Each of the 16 films with (110) faces in the table was calculated with LDA in SIESTA 5.4.2, and the columns give the ionisation energy, electron affinity and minimum direct gap that came out. We did not relax the structures with the same method. They had been relaxed with r2SCAN before these calculations.

| crystal | crystal structure | film | ionisation energy (eV) | electron affinity (eV) | minimum direct gap (eV) |
|---|---|---|---|---|---|
| TaRhO4(110) | I4_1md | 9.5 Å | 6.67 | 6.38 | 0.42 |
| SnSiO4(110) | C222_1 | 10.2 Å | 8.60 | 6.15 | 2.66 |
| IrO2(110) | I4_1/amd | 5.5 Å | 5.81 | 5.65 | 0.18 |
| Ge2N2O(110) | Cmc2_1 | 9.8 Å | 6.69 | 4.68 | 2.19 |
| BN(110) | zinc blende | 15.3 Å | 7.00 | 4.59 | 2.86 |
| GaN(110) | zinc blende | 6.4 Å | 5.98 | 4.31 | 1.80 |
| Ga2SeS(110) | Pmn2_1 | 10.4 Å | 5.67 | 4.25 | 1.43 |
| ZrTiO4(110) | C2/m | 7.4 Å | 7.31 | 4.11 | 3.31 |
| Pb2TeSe(110) | P4mm | 12.7 Å | 4.85 | 4.02 | 0.82 |
| ScNiSb(110) | half-Heusler | 8.5 Å | 3.84 | 3.68 | 0.16 |
| AlN(110) | rock salt | 15.7 Å | 4.78 | 3.53 | 1.41 |
| Mg2SeS(110) | P4/mmm | 8.0 Å | 5.58 | 3.46 | 2.13 |
| NaLiSiH6(110) | F-43m | 5.0 Å | 4.91 | 2.86 | 2.13 |
| NbN(110) | I4_1md | 17.5 Å | 2.92 | 2.67 | 0.30 |
| CaBrCl(110) | P2/m | 14.2 Å | 6.91 | 2.57 | 4.33 |
| Sr2SeS(110) | P4/mmm | 9.3 Å | 4.32 | 1.81 | 2.51 |

A larger minimum direct gap is usually found in the crystals with a higher ionisation energy, although not in every case. An example that breaks the trend is TaRhO4(110), which has a higher ionisation energy than Sr2SeS(110) (6.67 eV and 4.32 eV) but a minimum direct gap that is smaller (0.42 eV and 2.51 eV). We see the same kind of deviation for IrO2(110) relative to AlN(110). Its ionisation energy is higher (5.81 eV, compared with 4.78 eV for AlN(110)), and still its minimum direct gap is smaller, at 0.18 eV as opposed to 1.41 eV. The ionisation energy spans the range from 2.92 eV for NbN(110) to 8.60 eV for SnSiO4(110).